Below you'll find 7 crystals of space group P6_3/mmc with their mean nearest-neighbour distance and formation energy. These are calculated values. The method was SevenNet-0, run in SevenNet. The mean atomic mass was not calculated. It is read off from the formula of each crystal.

| crystal | mean atomic mass (u) | mean nearest-neighbour distance (Å) | formation energy (eV/atom) |
|---|---|---|---|
| Sc2In | 68.2 | 3.001 | -0.4221 |
| In3Au | 135.4 | 2.858 | -0.0683 |
| Nb2Al | 70.9 | 2.717 | -0.2429 |
| Ni2Sn | 78.7 | 2.533 | -0.1635 |
| LaN | 76.5 | 2.461 | -1.3933 |
| YN | 51.5 | 2.331 | -1.6483 |
| ScN | 29.5 | 2.150 | -1.8385 |

Crystals with a higher mean atomic mass mostly have a higher formation energy as well. It is a tendency, not a strict rule. Against this, LaN has a higher mean atomic mass than Sc2In (76.5 u against 68.2 u). Its formation energy, -1.3933 eV/atom, is lower than that of Sc2In, -0.4221 eV/atom. The mean formation energy is -1.6267 eV/atom for the 3 crystals that contain nitrogen. It is -0.2242 eV/atom for all others. Only one element changes along ScN -1.8385 eV/atom, YN -1.6483 eV/atom, LaN -1.3933 eV/atom, going down a group. The formation energy rises at each step.